### Elastic constant C44, mean nearest-neighbour distance and Debye temperature for a set of crystals of three elements

The table below lists the elastic constant C44, mean nearest-neighbour distance and Debye temperature of 7 crystals of three elements, all calculated with PBEsol in the unnamed code.

| crystal | C44 (GPa) | mean nearest-neighbour distance (Å) | elastic Debye temperature (K) |
|---|---|---|---|
| Ti3MoN4 (P-6m2) | 173 | 2.1240 | 846.90 |
| TiInN2 (P4/mmm) | 94 | 2.2027 | 574.59 |
| NiCuRu2 (P3m1) | 82 | 2.5163 | 445.89 |
| CuPdO2 (R-3m) | 36 | 1.9468 | 376.12 |
| Cu2PbS2 (I4/mmm) | 22 | 2.5158 | 242.10 |
| AgInTe2 (P-4m2) | 20 | 2.7573 | 157.44 |
| Sr2ClF3 (R3m) | 13 | 2.4872 | 275.77 |

A higher Debye temperature generally goes along with a higher elastic constant C44 in this set. An example of an exception is provided by Sr2ClF3 and Cu2PbS2. The Debye temperature is higher for Sr2ClF3 (275.77 K) than for Cu2PbS2 (242.10 K), but the elastic constant C44 is lower for Sr2ClF3, at 13 GPa against 22 GPa.